This screening covered 12 crystals of three elements. Their elastic constant C44, volume per atom and elastic constant C33 were computed with PET-OMat-S in UPET 0.3.1 and are collected in the table.

| crystal | structure | C44 (GPa) | volume per atom (Å³) | C33 (GPa) |
|---|---|---|---|---|
| Al2CuIr | P4mm | 97.57 | 14.1 | 289.61 |
| CuGeP2 | I-42d | 31.34 | 19.1 | 103.06 |
| LaVZn2 | P4/mmm | 41.02 | 19.9 | 90.67 |
| Y3Si2I | P-3m1 | 29.84 | 27.7 | 62.53 |
| AlCuPd2 | I4/mmm | 82.99 | 13.9 | 183.79 |
| TiTaAl2 | P4/mmm | 113.44 | 16.5 | 167.44 |
| Na6GeS | P-6m2 | 6.80 | 26.0 | 40.52 |
| Al5Ni3Cu2 | P4/mmm | 104.14 | 12.5 | 170.72 |
| YAlN2 | R3m | 23.20 | 14.5 | 281.99 |
| Co3Cu3Sb2 | P4mm | 50.01 | 13.6 | 181.50 |
| TaCo2Ru | P4/mmm | 157.60 | 13.0 | 339.83 |
| V2GaC | R3m | 132.82 | 12.0 | 286.20 |

Sorting the table by elastic constant C33 shows the volume per atom mostly decreasing as the elastic constant C33 increases. Compare Al2CuIr and Al5Ni3Cu2. The elastic constant C33 of Al2CuIr (289.61 GPa) is higher than that of Al5Ni3Cu2 (170.72 GPa), but the volume per atom of Al2CuIr (14.1 Å³) is larger than that of Al5Ni3Cu2 (12.5 Å³). The tendency fails for YAlN2 and Co3Cu3Sb2 as well. Although YAlN2 is the one with the higher elastic constant C33, at 281.99 GPa versus 181.50 GPa, its volume per atom of 14.5 Å³ is larger than the 13.6 Å³ of Co3Cu3Sb2. Of all the crystals in the table, TaCo2Ru has the highest elastic constant C33 (339.83 GPa) and Na6GeS has the lowest elastic constant C33 (40.52 GPa).